## Table of bulk modulus, formation energy and elastic constant C44 for crystals that contain sodium

We have now calculated the bulk modulus, formation energy and elastic constant C44 for 16 crystals that contain sodium, using MACE-MPA-0 in MACE, and the results are collected in the table.

```json
[
  {"crystal": "NaLaTi2O6 (Fm-3m)", "bulk modulus (GPa)": 190, "formation energy (eV/atom)": -3.16, "C44 (GPa)": 96.03},
  {"crystal": "NaLiLu2O4 (I-4m2)", "bulk modulus (GPa)": 106, "formation energy (eV/atom)": -3.08, "C44 (GPa)": 71.53},
  {"crystal": "NaLiTi4O8 (F-43m)", "bulk modulus (GPa)": 130, "formation energy (eV/atom)": -2.94, "C44 (GPa)": 58.86},
  {"crystal": "NaTa2O6 (Fd-3m)", "bulk modulus (GPa)": 88, "formation energy (eV/atom)": -2.59, "C44 (GPa)": 65.99},
  {"crystal": "NaZr2BiO6 (Fm-3m)", "bulk modulus (GPa)": 162, "formation energy (eV/atom)": -2.50, "C44 (GPa)": 41.92},
  {"crystal": "Na3LiNb2Sb2O12 (R3)", "bulk modulus (GPa)": 127, "formation energy (eV/atom)": -2.16, "C44 (GPa)": 71.68},
  {"crystal": "NaTe2O6 (Fd-3m)", "bulk modulus (GPa)": 83, "formation energy (eV/atom)": -1.25, "C44 (GPa)": 56.36},
  {"crystal": "Na2SnBiAsS6 (P3)", "bulk modulus (GPa)": 27, "formation energy (eV/atom)": -0.55, "C44 (GPa)": 4.05},
  {"crystal": "Na2PtH4 (I4/mmm)", "bulk modulus (GPa)": 31, "formation energy (eV/atom)": -0.44, "C44 (GPa)": 14.43},
  {"crystal": "Na6BiAs (P4/mmm)", "bulk modulus (GPa)": 21, "formation energy (eV/atom)": -0.35, "C44 (GPa)": 21.50},
  {"crystal": "Na2Li4InSb (R-3m)", "bulk modulus (GPa)": 26, "formation energy (eV/atom)": -0.35, "C44 (GPa)": 17.31},
  {"crystal": "Na6SiSe (P-6m2)", "bulk modulus (GPa)": 17, "formation energy (eV/atom)": -0.30, "C44 (GPa)": 7.20},
  {"crystal": "NaH (rock salt)", "bulk modulus (GPa)": 23, "formation energy (eV/atom)": -0.26, "C44 (GPa)": 18.73},
  {"crystal": "Na3P (ReO3 type)", "bulk modulus (GPa)": 14, "formation energy (eV/atom)": -0.24, "C44 (GPa)": 4.25},
  {"crystal": "Na2Mn2BiAs (P4mm)", "bulk modulus (GPa)": 25, "formation energy (eV/atom)": -0.15, "C44 (GPa)": 15.16},
  {"crystal": "NaCd3 (Fm-3m)", "bulk modulus (GPa)": 28, "formation energy (eV/atom)": -0.09, "C44 (GPa)": 23.76}
]
```

Where the formation energy is higher, the bulk modulus is usually lower. Compare NaCd3 with Na6BiAs. The formation energy is higher for NaCd3 (−0.09 eV/atom against −0.35 eV/atom), but the bulk modulus of NaCd3 is higher (28 GPa against 21 GPa). None of the other crystals reaches the bulk modulus of NaLaTi2O6, which is 190 GPa, and none goes below that of Na3P, which is 14 GPa. For the 7 crystals that contain oxygen, the bulk modulus comes to 127 GPa on average, against 24 GPa for the remaining ones.